# Minimum direct gap and electron affinity of films with (001) faces

Calculations with SCAN in VASP 6.6.1 provide the minimum direct gap and electron affinity of the 17 films with (001) faces compiled below. Structural relaxation preceded the calculations and was carried out with PBE.

| crystal | crystal structure | film | minimum direct gap (eV) | electron affinity (eV) |
|---|---|---|---|---|
| TaNO(001) | P2_1/c | 10.3 Å | 2.119 | 5.10 |
| Ga2Ge2O7(001) | C2/c | 9.3 Å | 3.210 | 4.54 |
| TiO2(001) | Pbcn | 9.9 Å | 2.933 | 4.46 |
| MgC2(001) | I4/mmm | 14.1 Å | 2.807 | 4.46 |
| Si5Te2O8(001) | – | 9 Å, Te at the surface | 1.938 | 4.05 |
| Si5Se2O8(001) | – | 9 Å, Se at the surface | 2.837 | 3.97 |
| KSbSe2(001) | P2/c | 18.8 Å | 1.217 | 3.88 |
| Si(001) | diamond | 12.3 Å, H-capped | 1.388 | 3.83 |
| SiGe(001) | Pmma | 22.4 Å, H-capped | 0.914 | 3.81 |
| Ti2Ge3O10(001) | – | 7 Å, Ti at the surface | 2.054 | 3.81 |
| SnTe(001) | rock salt | 12.8 Å | 0.457 | 3.67 |
| CaWO4(001) | I4_1/a | 8.6 Å | 4.328 | 3.67 |
| PbS(001) | rock salt | 15.0 Å | 1.081 | 3.55 |
| TlI(001) | rock salt | 14.2 Å | 2.795 | 2.88 |
| ZrO2(001) | I4_1/amd | 13.5 Å | 3.700 | 2.61 |
| Hf2Ge3O10(001) | – | 7 Å, Hf at the surface | 1.876 | 2.24 |
| MgO(001) | rock salt | 17.0 Å | 4.223 | 1.29 |

In this set, electron affinity and minimum direct gap do not appear to be related in any clear way.